Below you'll find band gaps for 14 crystals that contain silicon. These are calculated values (r2SCANh, run in the unnamed code). The structures themselves come from an earlier relaxation with r2SCAN, not with the method used here. Mean atomic mass is just worked out from the formula, so it isn't a computed result like the other columns.

\begin{tabular}{lrr}
\hline
crystal & mean atomic mass (u) & band gap (eV) \\
\hline
Ti2Pt2SiGe (R3m) & 97.77 & 1.658 \\
Si3Sn (C2/m) & 50.74 & 0.766 \\
Si6GeSn (Cm) & 44.98 & 1.009 \\
Zn3Si2GeP6 (C2) & 42.57 & 1.390 \\
Si3Ge (C2/m) & 39.22 & 1.099 \\
HfSi4C5 (I-4) & 35.09 & 2.661 \\
Zr2SiGeO8 (Imm2) & 34.26 & 3.514 \\
Zr2SiGeO8 (I-4m2) & 34.26 & 6.181 \\
Zr2SiGeO8 (Cmm2) & 34.26 & 4.069 \\
Zr2SiGeO8 (Cmmm) & 34.26 & 2.770 \\
Mg3Si2GeP6 (C2) & 32.30 & 1.361 \\
Ca2TiSiO6 (Fm-3m) & 25.21 & 3.762 \\
MgSiO3 (R3c) & 20.08 & 7.404 \\
SiC (R3m) & 20.05 & 2.946 \\
\hline
\end{tabular}

At the top end for band gap is MgSiO3 with 7.404 eV. At the bottom is Si3Sn with 0.766 eV. Crystals with a higher mean atomic mass mostly have a smaller band gap, though not in every case. One exception is Zr2SiGeO8 (I-4m2) compared with SiC: the mean atomic mass of Zr2SiGeO8 (I-4m2) is higher (34.26 u against 20.05 u), but its band gap is larger, at 6.181 eV against 2.946 eV. MgSiO3 and SiC are practically tied on mean atomic mass (20.08 u vs. 20.05 u), while the band gap differs clearly (7.404 eV vs. 2.946 eV).